### Point defects in crystals that contain sulfur: distance to the site's neighbours and maximum gap near the Fermi level

This table holds calculated distance to the site's neighbours and maximum gap near the Fermi level for 11 point defects in crystals that contain sulfur. The method was PBEsol, run in GPAW.

```
crystal    crystal structure                                            defect  mean distance to neighbours (Å)  max. gap near the Fermi level (eV)
Na2S                    Pnma                        Ca-doped, cell of 24 atoms                           2.8298                                2.01
ZnS                   P6_3mc                        Hg-doped, cell of 48 atoms                           2.4950                                1.87
WSeS                       –                                     25% As, sheet                           2.5634                                1.47
BaAg2S2                P-3m1                                             25% K                           3.1190                                0.80
Cd4Se3S                  R3m                        Bi-doped, cell of 32 atoms                           2.8039                                0.74
GaSBr                      –                                   12.5% As, sheet                           2.5319                                0.73
As2Se2S                    –                                      25% P, sheet                           2.3488                                0.69
MoTeS                      –                                      25% P, sheet                           2.3849                                0.54
In2CS                   P3m1  12.5% Ti, +1% biaxial strain in the (0001) plane                           2.1063                                0.53
WMoS4                      –                                   16.7% Bi, sheet                           2.6728                                0.53
Cd4TeSeS2              I-42m                         I-doped, cell of 32 atoms                           2.9783                                0.52
```

These crystals show no clear relation between maximum gap near the Fermi level and distance to the site's neighbours.